Computed formation energy, volume per atom and density across crystals of space group P6_3/mmc

For this table we calculated the formation energy, volume per atom and density of 7 crystals of space group P6_3/mmc, using PBEsol as implemented in Quantum ESPRESSO. Keep in mind that the mean atomic mass comes from the chemical formula, not from the calculations.

```json
[
  {"crystal": "CrBeN2", "formation energy (eV/atom)": -0.8021, "volume per atom (Å³)": 7.0, "density (g/cm³)": 5.275, "mean atomic mass (u)": 22.26},
  {"crystal": "CoCN2", "formation energy (eV/atom)": 0.1877, "volume per atom (Å³)": 8.5, "density (g/cm³)": 4.814, "mean atomic mass (u)": 24.74},
  {"crystal": "Ta4Al3C6", "formation energy (eV/atom)": -0.3876, "volume per atom (Å³)": 11.0, "density (g/cm³)": 10.189, "mean atomic mass (u)": 67.45},
  {"crystal": "Zn4AlInO7", "formation energy (eV/atom)": -1.8143, "volume per atom (Å³)": 11.5, "density (g/cm³)": 5.729, "mean atomic mass (u)": 39.64},
  {"crystal": "GaInO2", "formation energy (eV/atom)": -1.5036, "volume per atom (Å³)": 12.7, "density (g/cm³)": 7.087, "mean atomic mass (u)": 54.14},
  {"crystal": "ZrTi2C", "formation energy (eV/atom)": -0.5027, "volume per atom (Å³)": 15.1, "density (g/cm³)": 5.459, "mean atomic mass (u)": 49.74},
  {"crystal": "Y2In", "formation energy (eV/atom)": -0.4323, "volume per atom (Å³)": 27.2, "density (g/cm³)": 5.950, "mean atomic mass (u)": 97.54}
]
```

- At the upper end of the volume per atom range is Y2In, with 27.2 Å³. At the lower end is CrBeN2, with 7.0 Å³.
- As a rule of thumb for this set, the higher the mean atomic mass, the larger the volume per atom, with some exceptions.
- The trend does not hold for Ta4Al3C6 and ZrTi2C. Ta4Al3C6 has a higher mean atomic mass than ZrTi2C (67.45 u and 49.74 u). Its volume per atom of 11.0 Å³ is still smaller than the 15.1 Å³ of ZrTi2C.
- Grouping the rows helps here: the crystals that contain indium, 3 in all, have a mean volume per atom of 17.1 Å³, and the others have a mean of 10.4 Å³.